## Mean nearest-neighbour distance, formation energy and density of crystals of space group Cm

For 9 crystals of space group Cm, we calculated mean nearest-neighbour distance, formation energy and density with PBEsol in GPAW. The results are in the table.

| crystal | mean nearest-neighbour distance (Å) | formation energy (eV/atom) | density (g/cm³) |
|---|---|---|---|
| Ge3C | 2.11 | 0.52 | 5.61 |
| AlIn5Sb4As2 | 2.66 | −0.12 | 5.48 |
| Ge3Sn2Te3S2 | 2.75 | −0.24 | 5.97 |
| Cd3HgTe4 | 2.80 | −0.32 | 6.39 |
| Al5CuPt | 2.60 | −0.33 | 6.16 |
| Ca2Si2AsP2Cl3 | 2.40 | −0.83 | 2.63 |
| ZnCd4S5 | 2.44 | −0.67 | 4.79 |
| SiGe2C | 2.07 | 0.46 | 4.78 |
| Ge3TeSeS | 2.62 | −0.20 | 5.66 |

Cd3HgTe4 has the largest mean nearest-neighbour distance, at 2.80 Å. SiGe2C has the smallest mean nearest-neighbour distance, at 2.07 Å. Where the mean nearest-neighbour distance is larger, the density is usually higher too. AlIn5Sb4As2 is an exception. Its mean nearest-neighbour distance is larger than that of Al5CuPt (2.66 Å against 2.60 Å), but its density is lower (5.48 g/cm³ against 6.16 g/cm³).